Entries: 11 crystals of space group Cm. Columns: maximum atomic spin moment, density and volume per atom, as calculated with PBEsol in Quantum ESPRESSO 7.5. The mean atomic mass is not a calculated result. It follows from the formula.

```
crystal     max. spin moment of an atom (μB)  density (g/cm³)  volume per atom (Å³)  mean atomic mass (u)
MnHgTe2                                 4.10            6.642                  31.9                127.68
CoNi2Cu3                                1.69            9.322                  10.9                 61.16
Mn3TlAuO8                               2.33            7.777                  11.4                 53.40
TiV2AgO6                                1.05            4.385                  13.4                 35.36
MnZnTe2                                 4.05            5.444                  28.6                 93.88
LiTiV2O6                                1.14            4.081                  10.3                 25.27
MnCdSe2                                 4.03            5.242                  25.8                 81.32
MnCdTe2                                 4.12            5.511                  31.8                105.64
FeCoNi4Pt3                              2.88           14.169                  12.2                103.87
Mn2ZnCdTe4                              4.26            5.383                  30.8                 99.76
CoNi2Ag3                                1.83           10.017                  13.8                 83.32
```

As a rule, though not without exceptions, a crystal with a larger volume per atom also has a larger maximum atomic spin moment. The comparison between MnHgTe2 and Mn2ZnCdTe4 breaks the pattern. The volume per atom is 31.9 Å³ for MnHgTe2 and 30.8 Å³ for Mn2ZnCdTe4, but the maximum atomic spin moment of MnHgTe2, 4.10 μB, is smaller than the 4.26 μB found for Mn2ZnCdTe4. The mean maximum atomic spin moment is 3.81 μB among the 6 crystals that contain manganese and 1.72 μB among the rest.